**Films with (10-10) faces and their minimum direct gap and ionisation energy**

Listed here are 14 films with (10-10) faces with their minimum direct gap and ionisation energy. All values were calculated with HSE06@PBE in GPAW. Structural relaxation preceded the calculations and was done with LDA.

| crystal | crystal structure | film | minimum direct gap (eV) | ionisation energy (eV) |
|---|---|---|---|---|
| Al4As3P(10-10) | – | 14 Å, P at the surface | 2.5 | 5.875 |
| MgS(10-10) | P6_3mc | 6.9 Å | 4.2 | 6.912 |
| ZnS(10-10) | P6_3mc | 7.5 Å | 2.2 | 5.795 |
| InP(10-10) | wurtzite | 14.2 Å | 1.7 | 5.489 |
| GaP(10-10) | wurtzite | 6.6 Å | 2.4 | 5.700 |
| AlP(10-10) | wurtzite | 16.6 Å | 2.7 | 6.134 |
| MgCd3O4(10-10) | – | 12 Å, Mg at the surface | 1.6 | 6.251 |
| Ga3As2P(10-10) | – | 10 Å, P at the surface | 1.9 | 5.551 |
| GaAs(10-10) | wurtzite | 6.9 Å | 1.8 | 5.291 |
| K2BrCl(10-10) | R-3m | 5.1 Å | 5.0 | 6.303 |
| Al2GaInO6(10-10) | P-3m1 | 10.9 Å | 3.4 | 7.098 |
| Al4As3N(10-10) | – | 14 Å, N at the surface | 1.7 | 5.143 |
| SiGe3(10-10) | P6_3mc | 13.6 Å, H-capped | 1.3 | 4.678 |
| Mg2ZnO3(10-10) | P-3m1 | 5.1 Å | 3.7 | 7.180 |

On the whole, the ionisation energy follows the minimum direct gap, with a larger minimum direct gap usually accompanied by a higher ionisation energy. This does not hold for GaP(10-10) and MgCd3O4(10-10). The minimum direct gap of GaP(10-10) is larger (2.4 eV against 1.6 eV), while its ionisation energy is lower (5.700 eV against 6.251 eV). At 7.180 eV, the ionisation energy of Mg2ZnO3(10-10) is the highest in the table, while SiGe3(10-10) has the lowest, 4.678 eV.